## Density, formation energy and mean nearest-neighbour distance of crystals that contain zirconium

Tabulated are calculated density, formation energy and mean nearest-neighbour distance (PBEsol, VASP 6.6.1) for 11 crystals that contain zirconium.

| crystal | density (g/cm³) | formation energy (eV/atom) | mean nearest-neighbour distance (Å) |
|---|---|---|---|
| Zr3TiS8 (I-42m) | 4.0 | -1.3306 | 2.430 |
| ZrHf3O8 (Cmmm) | 9.8 | -3.5945 | 2.174 |
| Cs2ZrHfBr6 (P-3m1) | 5.4 | -1.5095 | 2.918 |
| KZrTiSnO6 (Cm) | 3.3 | -2.3884 | 1.994 |
| LiZr2SbO6 (C2/m) | 4.2 | -2.6361 | 2.006 |
| ZrHf3O8 (I-42m) | 9.6 | -3.6168 | 2.059 |
| BaZrPb2O7 (Imma) | 7.9 | -1.9155 | 2.193 |
| ZrHfPb2O6 (Pmm2) | 9.1 | -2.6071 | 2.131 |
| Zr5Hf (P6/mmm) | 8.0 | -0.0224 | 2.943 |
| ZrAuSiAs (P4/nmm) | 9.3 | -0.5604 | 2.706 |
| ScZrTaV (Pmm2) | 8.3 | 0.2701 | 2.837 |

Zr5Hf has the largest mean nearest-neighbour distance (2.943 Å), KZrTiSnO6 the smallest (1.994 Å). Where the formation energy is higher, the mean nearest-neighbour distance is usually larger too. One departure: KZrTiSnO6 exceeds ZrHf3O8 (Cmmm) in formation energy (-2.3884 eV/atom against -3.5945 eV/atom), while its mean nearest-neighbour distance of 1.994 Å is smaller than the 2.174 Å of ZrHf3O8 (Cmmm).